Computed defect formation energy, outward shift of the neighbours and maximum shift of a host atom of point defects in crystals that contain titanium

The table lists 10 point defects in crystals that contain titanium. For each, the defect formation energy, outward shift of the neighbours and maximum shift of a host atom come from PBEsol calculations run in Quantum ESPRESSO.

| crystal | crystal structure | defect | defect formation energy (eV) | mean outward shift of neighbours (Å) | max. shift of a host atom (Å) |
|---|---|---|---|---|---|
| Zr3TiO8 | I-42m | Zr vacancy (8-fold site), cell of 23 atoms | 16.681 | 0.211 | 0.35 |
| BaTiO3 | Amm2 | Ti vacancy, −1.6% biaxial strain in the (001) plane, cell of 29 atoms | 14.726 | 0.175 | 0.29 |
| BaSrTi2O6 | P4mm | O vacancy (site 4 of 4), cell of 29 atoms | 5.288 | 0.100 | 0.17 |
| ZrTiPb2O6 | Pmm2 | O vacancy (next to 1 Zr), cell of 29 atoms | 5.001 | 0.330 | 0.66 |
| TiWBSe | P-6m2 | Ti vacancy, cell of 31 atoms | 4.190 | −0.076 | 0.11 |
| ZrTi2N3 | I4/mmm | Zr vacancy, cell of 29 atoms | 3.673 | 0.065 | 0.13 |
| Ti2CN | R-3m | N vacancy, cell of 31 atoms | 2.945 | 0.063 | 0.07 |
| TiSn3S8 | R-3m | S vacancy (next to 3 Sn), cell of 23 atoms | 1.116 | 0.054 | 0.53 |
| TiTaNbN3 | Pmm2 | Ta-on-Ti antisite, cell of 24 atoms | 0.440 | 0.006 | 0.03 |
| Ti2AlCu | Pmmm | Al-on-Cu antisite, cell of 32 atoms | −0.645 | 0.023 | 0.07 |

Of the crystals in the table, the Zr vacancy in Zr3TiO8 has the highest defect formation energy, 16.681 eV, and the Al-on-Cu antisite in Ti2AlCu the lowest defect formation energy, −0.645 eV. There is a tendency for the outward shift of the neighbours to be larger in crystals whose defect formation energy is higher. The Ti vacancy in TiWBSe and the S vacancy in TiSn3S8 go against this. The defect formation energy of the Ti vacancy in TiWBSe is higher (4.190 eV against 1.116 eV), but its outward shift of the neighbours is smaller (−0.076 Å against 0.054 Å). These are neutral defects. The reference for the exchanged atoms is the pure elements.